The table lists the net spin moment per atom and density of states near the Fermi level of 20 crystals that contain cobalt, calculated with PBE in GPAW 26.7.0. Structural relaxation was done separately, with PBEsol. The column of mean atomic mass is derived from the formula alone. It remains open from these calculations whether all of these crystals can be made. Some of them are known only on paper.

| crystal | structure | net moment per atom (μB) | mean atomic mass (u) | DOS within 0.2 eV of the Fermi level (states/eV per atom) |
|---|---|---|---|---|
| MgCoO2 | R-3m | 0.8 | 29 | 0.647 |
| FeCo2NiB2 | Cm | 0.6 | 42 | 1.037 |
| AlCo2 | cubic Laves | 0.8 | 48 | 1.236 |
| MnCo2Si | Heusler | 1.2 | 50 | 0.303 |
| AlCoNiCu | I-4m2 | 0.2 | 52 | 1.197 |
| Fe2Co3Ni3 | P4mm | 1.5 | 58 | 0.780 |
| FeCo3 | Cu3Au type | 1.8 | 58 | 1.102 |
| TiCo3Cu4 | P3m1 | 0.6 | 60 | 0.663 |
| Co2NiCu | Cmmm | 1.0 | 60 | 1.123 |
| GaFe2Co | Heusler | 1.4 | 60 | 1.095 |
| CoCu | R-3m | 0.8 | 61 | 0.920 |
| Co5NiRu2 | P4/mmm | 0.8 | 69 | 1.318 |
| Co3Pd | Fm-3m | 1.4 | 71 | 1.030 |
| CoRh | P3m1 | 0.9 | 81 | 1.257 |
| CoCuAg2 | Pmm2 | 0.4 | 85 | 0.934 |
| FeCoNiPt | Pmm2 | 1.4 | 92 | 0.992 |
| Co2NiPt | Cmmm | 1.1 | 93 | 1.060 |
| Fe2Co3Pt3 | P4mm | 1.4 | 109 | 0.783 |
| Hf5Co4Ni | P4/mmm | 0.3 | 119 | 0.876 |
| CoPt | CsCl type | 1.1 | 127 | 1.605 |

Range of the net spin moment per atom: from 0.2 μB for AlCoNiCu to 1.8 μB for FeCo3. Sorting by mean atomic mass gives no clear order in the net spin moment per atom. Average net spin moment per atom of the 6 crystals that contain iron: 1.3 μB. Of the others: 0.8 μB.